For 16 crystals that contain cerium, the degree of spin polarisation near the Fermi level and maximum atomic spin moment were calculated with LDA, using FLEUR. The results are gathered in the table below. The crystal structures were relaxed beforehand with PBEsol, a different method from the one used for these values. The mean atomic mass in the table is not a result of the calculations. It follows directly from the formula.

| crystal | structure | degree of spin polarisation (%) | max. spin moment of an atom (μB) | mean atomic mass (u) |
|---|---|---|---|---|
| CeGaO3 | cubic perovskite | 100 | 0.96 | 51.57 |
| Ce2AsICl2 | P4mm | 97 | 0.97 | 92.16 |
| Rb3CeF6 | Fm-3m | 94 | 0.84 | 51.05 |
| Na3CeF6 | Fm-3m | 89 | 0.77 | 32.31 |
| Ce2CuO4 | I4/mmm | 75 | 0.57 | 58.25 |
| CeAu2Si2 | I4/mmm | 72 | 0.57 | 118.05 |
| CeVO3 | cubic perovskite | 69 | 0.91 | 47.81 |
| CeTl3F6 | Fm-3m | 68 | 0.64 | 86.72 |
| LaCeMg2 | Heusler | 66 | 0.77 | 81.91 |
| Ba2CeRuO6 | Fm-3m | 54 | 1.08 | 61.18 |
| CeIn3Cd2Rh | P-4m2 | 54 | 0.58 | 116.04 |
| CeIn3Hg2Rh | P-4m2 | 51 | 0.56 | 141.24 |
| CePt | CsCl type | 48 | 0.54 | 167.60 |
| CeAl4 | I4/mmm | 44 | 0.49 | 49.61 |
| CePt | Cmcm | 43 | 0.33 | 167.60 |
| CeGa2Ni2 | I4/mmm | 21 | 0.30 | 79.39 |

Of all the crystals listed, Ba2CeRuO6 has the largest maximum atomic spin moment, at 1.08 μB. The smallest maximum atomic spin moment belongs to CeGa2Ni2, at 0.30 μB. If we compare the maximum atomic spin moment with the degree of spin polarisation near the Fermi level, we see a general tendency for a larger maximum atomic spin moment to come with a higher degree of spin polarisation near the Fermi level. We should not read too much into this tendency. For Ba2CeRuO6 the maximum atomic spin moment is 1.08 μB and for Na3CeF6 it is 0.77 μB, so Ba2CeRuO6 has the larger maximum atomic spin moment. Its degree of spin polarisation near the Fermi level, however, is lower, at 54 % against 89 %. The mean maximum atomic spin moment is 0.88 μB for the 4 crystals that contain oxygen, and 0.61 μB for those that do not.